The density, band gap and lattice parameter a listed here for 7 crystals with the rutile structure are calculated values. We obtained them with PBE+D3(BJ) in GPAW. No calculation went into the mean atomic mass. It is derived from the formula of each crystal. Expect the PBE+D3(BJ) band gaps to be smaller than measured ones in most cases.

| crystal | density (g/cm³) | band gap (eV) | mean atomic mass (u) | a (Å) |
|---|---|---|---|---|
| GeO2 | 6.0 | 1.309 | 35 | 4.46 |
| MgF2 | 3.1 | 7.029 | 21 | 4.64 |
| SnO2 | 6.8 | 0.944 | 50 | 4.78 |
| WO2 | 10.8 | 0.000 | 72 | 4.98 |
| AgF2 | 5.4 | 0.000 | 49 | 5.02 |
| CrBr2 | 4.6 | 0.000 | 71 | 6.32 |
| TeI2 | 4.6 | 0.543 | 127 | 8.26 |

Across the table, a larger band gap tends to go with a smaller lattice parameter a. TeI2 and WO2 are an example where the tendency fails: the band gap of TeI2 is larger (0.543 eV against 0.000 eV), and still its lattice parameter a, 8.26 Å, is larger than the 4.98 Å found for WO2.